# Table of band gaps for crystals that contain tin

Below are 8 crystals that contain tin. The band gaps in the table come from HSE06 calculations run in VASP. These runs start from structures that had already been relaxed with PBE+D3(BJ). The calculations do not produce the mean atomic mass. It is taken from the formula.

```
crystal,band gap (eV),mean atomic mass (u)
ZnSnO2 (I4mm),2.220,54
SnS2 (Fd-3m),1.893,61
SiSn3Se6S2 (P-3m1),0.988,77
Hf2TiSnS8 (P2/m),0.872,65
GeSn2Se6 (R-3),0.777,87
PtSn2Te6 (P-3m1),0.000,133
TiSn2Te3Se3 (P3m1),0.000,101
TiSnTe4 (P3m1),0.000,113
```

The 3 crystals that contain tellurium have a mean band gap of 0.000 eV, against 1.350 eV for the rest. There is a tendency for the mean atomic mass to be lower where the band gap is larger. An exception to this is SiSn3Se6S2 compared with Hf2TiSnS8. Its band gap is larger (0.988 eV against 0.872 eV), and still its mean atomic mass (77 u) is higher than that of Hf2TiSnS8 (65 u).